Defect formation energy and maximum shift of a host atom: calculated values for hydrogen interstitials

The table lists the defect formation energy and maximum shift of a host atom of 13 hydrogen interstitials, calculated with SevenNet-l3i5 in SevenNet 0.13.0.

| crystal | crystal structure | defect | defect formation energy (eV) | max. shift of a host atom (Å) |
|---|---|---|---|---|
| ZrTiH2 | Pmmm | H interstitial, cell of 33 atoms | -0.677 | 0.07 |
| Sr3P2 | P-3m1 | H interstitial, cell of 31 atoms | 0.012 | 0.41 |
| NiBi | NiAs type | H interstitial, cell of 33 atoms | 0.284 | 0.15 |
| Cu2ZnSnS4 | I-4 | H interstitial, cell of 33 atoms | 0.510 | 0.52 |
| Al2Cu | P-3m1 | H interstitial, +2% biaxial strain in the (0001) plane, cell of 28 atoms | 0.576 | 0.09 |
| Al2In5P5N2 | Imm2 | H interstitial, cell of 29 atoms | 0.683 | 0.20 |
| SiGe9 | I-4 | H interstitial, cell of 41 atoms | 0.795 | 0.39 |
| MnB2 | P6/mmm | H interstitial, cell of 25 atoms | 0.944 | 0.53 |
| Zr2Hf2TiN5 | R3m | H interstitial, cell of 41 atoms | 1.239 | 0.15 |
| MoSi2 | I4/mmm | H interstitial, cell of 28 atoms | 1.367 | 0.11 |
| TiMo7N8 | P3m1 | H interstitial, cell of 33 atoms | 1.571 | 0.13 |
| SiO2 | P4_12_12 | H interstitial, cell of 25 atoms | 2.524 | 0.05 |
| C | P6_3/mmc | H interstitial, cell of 73 atoms | 3.625 | 0.26 |

No crystal in the table exceeds the maximum shift of a host atom of the H interstitial in MnB2, which is 0.53 Å, and none falls below that of the H interstitial in SiO2, which is 0.05 Å. Knowing the defect formation energy of a crystal in this table does not allow a useful estimate of its maximum shift of a host atom.